Listed: band gaps of 8 crystals of space group P6_3mc, computed with LDA in Elk 10.4.9. Structures were relaxed beforehand with PBE+D3(BJ), not with the method used here. Mean atomic masses are taken from the formulas, not from the calculations.

| crystal | mean atomic mass (u) | band gap (eV) |
|---|---|---|
| InTeCl | 92.62 | 0.499 |
| LaTeCl | 100.65 | 2.078 |
| NbTeSe | 99.83 | 0.000 |
| MoTeSe | 100.84 | 0.526 |
| HfS2 | 80.87 | 0.796 |
| HfTe2 | 144.56 | 0.000 |
| BiTeCl | 124.01 | 1.063 |
| WTeS | 114.50 | 0.457 |

Averaged over the 3 crystals that contain chlorine, the band gap is 1.213 eV. Over the remaining crystals it is 0.356 eV. Knowing the band gap of a crystal here says little about its mean atomic mass.